### Calculated mean nearest-neighbour distance and formation energy for crystals that contain titanium

Listed here are 12 crystals that contain titanium, each with its mean nearest-neighbour distance and formation energy as calculated in UPET 0.3.1 at the PET-MAD-S 1.6 level.

\begin{tabular}{lrrr}
\hline
crystal & structure & mean nearest-neighbour distance (Å) & formation energy (eV/atom) \\
\hline
Ti2AlC & P6\_3/mmc & 2.3004 & -0.8276 \\
Ti2CN & Pmmn & 2.1272 & -1.5674 \\
Hf3Ti & Imm2 & 3.0643 & 0.0327 \\
Ti4VCN4 & Immm & 2.0998 & -1.6802 \\
TiSiGe & P2\_1/c & 2.5360 & -0.4493 \\
Ti2GaC & P6\_3/mmc & 2.2880 & -0.8912 \\
Ti5SiN8 & R-3m & 1.9484 & -1.4672 \\
TiZn3 & Cu3Au type & 2.7382 & -0.2414 \\
TiTa3WC5 & Imm2 & 2.1985 & -0.6383 \\
TiSi3C4 & P3m1 & 1.9005 & -0.2789 \\
TiTa & Pmm2 & 2.7153 & 0.0601 \\
K2TiF6 & P-3m1 & 2.0736 & -3.5656 \\
\hline
\end{tabular}

Hf3Ti shows the largest mean nearest-neighbour distance in this set, 3.0643 Å, and TiSi3C4 the smallest, 1.9005 Å. There is a general tendency for the formation energy to be higher in crystals whose mean nearest-neighbour distance is larger, with some exceptions.

Ti2CN and TiSi3C4 break the pattern: Ti2CN has the larger mean nearest-neighbour distance of the two (2.1272 Å versus 1.9005 Å), and still its formation energy (-1.5674 eV/atom) is lower than that of TiSi3C4 (-0.2789 eV/atom). Likewise, Ti4VCN4 has a larger mean nearest-neighbour distance than Ti5SiN8, with 2.0998 Å against 1.9484 Å, and still its formation energy of -1.6802 eV/atom is lower than the -1.4672 eV/atom found for Ti5SiN8. Although the mean nearest-neighbour distance of Ti4VCN4 (2.0998 Å) is almost equal to that of K2TiF6 (2.0736 Å), the two crystals differ markedly in formation energy: -1.6802 eV/atom against -3.5656 eV/atom.